**Computed minimum optical phonon frequency and mean nearest-neighbour distance for crystals that contain nickel**

For 21 crystals that contain nickel, the minimum optical phonon frequency and mean nearest-neighbour distance were calculated with PET-OMat-S in UPET 0.3.1 and are given below.

| crystal | structure | min. optical phonon at Γ (cm⁻¹) | mean nearest-neighbour distance (Å) |
|---|---|---|---|
| Ni2NCl | P3m1 | −59.99 | 1.9229 |
| La2ZnNiSb4 | P-4m2 | −36.69 | 2.9396 |
| NiPd5Si2Ge | Amm2 | 38.06 | 2.4248 |
| Hf2CoNi2Si4 | Imm2 | 40.17 | 2.4012 |
| MnCo8Ni | P3m1 | 48.19 | 2.4592 |
| Ni2AgRh | P3m1 | 58.69 | 2.5353 |
| NiIrGe | Pmn2_1 | 62.59 | 2.4598 |
| MnFeNiPd | Ama2 | 63.70 | 2.5688 |
| CoNi3Pt2 | C2/m | 77.58 | 2.5505 |
| Ni4Rh | R-3m | 82.20 | 2.4942 |
| MnCoNi3Pd3 | P-4m2 | 106.42 | 2.6149 |
| Fe3Ni2Pt | P3m1 | 108.14 | 2.4566 |
| AlNi6Au | P4/mmm | 111.01 | 2.5172 |
| MnFeNi5Pt | Pmmm | 117.15 | 2.5061 |
| Zn2NiPd | Pmmm | 128.23 | 2.5724 |
| CoNi5 | C2/m | 144.05 | 2.4714 |
| NiCuRhRu | F-43m | 154.36 | 2.5605 |
| CoNi2Pd | I-4m2 | 156.02 | 2.5682 |
| CoNiCu | I4mm | 157.84 | 2.4589 |
| AlNiCu | half-Heusler | 200.84 | 2.4083 |
| V2Ni | antifluorite | 216.62 | 2.4182 |

There is no clear relation between minimum optical phonon frequency and mean nearest-neighbour distance in this table.

Negative entries in the phonon table denote imaginary frequencies. They indicate that the structure is not stable in this form.